**Table of volume per atom and density, crystals of space group R-3m**

Calculated volume per atom and density for 12 crystals of space group R-3m follow. Method: PBEsol, program: VASP. Mean atomic mass follows directly from composition and needs no calculation.

| crystal | volume per atom (Å³) | density (g/cm³) | mean atomic mass (u) |
|---|---|---|---|
| KPt2Se3 | 25.33 | 7.28 | 111 |
| MgHf | 21.25 | 7.92 | 101 |
| Co7Mo6 | 12.26 | 10.30 | 76 |
| HfVO4 | 9.61 | 8.45 | 49 |
| InSbS2 | 23.64 | 5.28 | 75 |
| Cd6As3P | 24.89 | 6.21 | 93 |
| Hf7CN6 | 11.45 | 13.93 | 96 |
| TaW2C | 13.88 | 16.77 | 140 |
| VCoSi4 | 13.66 | 4.50 | 37 |
| Sr2CdHg4Sn | 25.48 | 9.85 | 151 |
| NbVC2 | 10.01 | 6.96 | 42 |
| Ir6GeAs | 14.74 | 18.31 | 163 |

Density is highest for Ir6GeAs, at 18.31 g/cm³, and lowest for VCoSi4, at 4.50 g/cm³. The table shows a tendency for density to follow mean atomic mass. Crystals with a higher mean atomic mass mostly have a higher density. KPt2Se3 and Co7Mo6 break the pattern. Mean atomic mass: 111 u for KPt2Se3, 76 u for Co7Mo6. Density: 7.28 g/cm³ for KPt2Se3, 10.30 g/cm³ for Co7Mo6, so the density of KPt2Se3 is lower. The lower density of KPt2Se3 comes from more room per atom, not lighter atoms. Volume per atom is 25.33 Å³ for KPt2Se3 and 12.26 Å³ for Co7Mo6. Since density is mean atomic mass divided by volume per atom, this outweighs the heavier atoms of KPt2Se3. The 3 crystals that contain vanadium have a mean density of 6.64 g/cm³. The others average 10.65 g/cm³.